We calculate the volume per atom, density and formation energy of 12 crystals of space group Cm with PBE, running CP2K, and collect the results in this table. The formula alone fixes the mean atomic mass, so this column is not a calculated result.

| crystal | mean atomic mass (u) | volume per atom (Å³) | density (g/cm³) | formation energy (eV/atom) |
|---|---|---|---|---|
| BaSrTiPbO6 | 58 | 14.261 | 6.7 | -2.3787 |
| TaNbSb2 | 129 | 21.738 | 9.9 | 0.0023 |
| Al2GaIn3Sb4As2 | 92 | 31.089 | 4.9 | -0.1732 |
| Si3Ge3Sn2 | 67 | 25.502 | 4.4 | 0.0970 |
| Nb4C4N | 48 | 12.161 | 6.6 | -0.2758 |
| Si2Ge2PbC | 70 | 20.105 | 5.8 | 0.3495 |
| TaNb2Bi3 | 166 | 23.663 | 11.6 | 0.4539 |
| Co3RuSi2Ge2 | 60 | 13.321 | 7.5 | -0.2487 |
| ScAlGa4N6 | 36 | 12.136 | 5.0 | -0.8224 |
| Si8GeSn2C5 | 37 | 15.784 | 3.9 | 0.4688 |
| Pb2SeS | 131 | 30.148 | 7.2 | -0.5258 |
| SiSnPbC | 92 | 23.234 | 6.5 | 0.6130 |

As a rule, though not without exceptions, the volume per atom is larger where the mean atomic mass is higher. TaNbSb2 and Si3Ge3Sn2 run against this tendency: TaNbSb2 has the higher mean atomic mass (129 u against 67 u), yet its volume per atom is smaller (21.738 Å³ against 25.502 Å³). TaNb2Bi3 and Al2GaIn3Sb4As2 give another counterexample. Compared with Al2GaIn3Sb4As2, TaNb2Bi3 shows a higher mean atomic mass (166 u versus 92 u) together with a smaller volume per atom (23.663 Å³ versus 31.089 Å³). TaNbSb2 and Pb2SeS match closely in mean atomic mass (129 u against 131 u) and still differ clearly in volume per atom (21.738 Å³ against 30.148 Å³). At 31.089 Å³, the volume per atom of Al2GaIn3Sb4As2 is the largest in the table. ScAlGa4N6 sits at the other end with 12.136 Å³.